Crystals with the rock-salt structure and their density of states near the Fermi level and Fermi velocity

The calculations cover 9 crystals with the rock-salt structure. They were run with LDA in PySCF. The table collects the resulting density of states near the Fermi level and Fermi velocity. Structure relaxation was done separately, with PBE.

| crystal | DOS within 0.2 eV of the Fermi level (states/eV per atom) | mean Fermi velocity (×10⁵ m/s) |
|---|---|---|
| SiSn | 0.533 | 13.1 |
| InSi | 0.503 | 12.2 |
| AgTe | 0.513 | 9.7 |
| PdS | 0.571 | 8.9 |
| VN | 0.840 | 4.3 |
| DyBi | 3.490 | 0.6 |
| TmN | 3.785 | 0.6 |
| PrN | 3.377 | 0.4 |
| ErSb | 8.453 | 0.4 |

A higher Fermi velocity usually means a lower density of states near the Fermi level in this table. The link is a tendency, not an exact one. One exception is TmN against PrN. TmN has the higher Fermi velocity (0.6 ×10⁵ m/s against 0.4 ×10⁵ m/s). Yet its density of states near the Fermi level is higher: 3.785 states/eV per atom against 3.377 states/eV per atom. Split the table into two groups. The 3 crystals that contain nitrogen average 1.8 ×10⁵ m/s in Fermi velocity. The rest average 7.5 ×10⁵ m/s.